Computed densities of states near the Fermi level of crystals of three elements

The values below were calculated, not measured. They cover densities of states near the Fermi level for 11 crystals of three elements and were obtained with SCAN in VASP 6.6.1. Before these calculations, the structures had been relaxed with r2SCAN. The mean atomic mass came from the formula, not from the calculations.

| crystal | structure | DOS within 0.2 eV of the Fermi level (states/eV per atom) | mean atomic mass (u) |
|---|---|---|---|
| TiSiN2 | R-3m | 0.15 | 26.0 |
| ZrTi4N5 | Immm | 0.40 | 35.3 |
| Y2AlSi2 | Immm | 0.44 | 52.2 |
| ZrMoN2 | P-6m2 | 0.36 | 53.8 |
| Nb2AlC | P6_3/mmc | 0.38 | 56.2 |
| Si4GeSn3 | Cm | 0.10 | 67.6 |
| ZrWN2 | R-3m | 0.44 | 75.8 |
| MgBe4Au3 | R3 | 0.18 | 81.4 |
| Pt2PbO3 | Cmmm | 0.29 | 107.6 |
| GaIn2Sb3 | P-3m1 | 0.58 | 110.8 |
| Ta6CN2 | C2/m | 0.40 | 125.1 |

At the top of the range in density of states near the Fermi level stood GaIn2Sb3 with 0.58 states/eV per atom, and at the bottom Si4GeSn3 with 0.10 states/eV per atom. Across these crystals, the mean atomic mass showed no clear dependence on the density of states near the Fermi level. Averaged over the 3 crystals that contain silicon, the density of states near the Fermi level was 0.23 states/eV per atom. For the rest it was 0.38 states/eV per atom.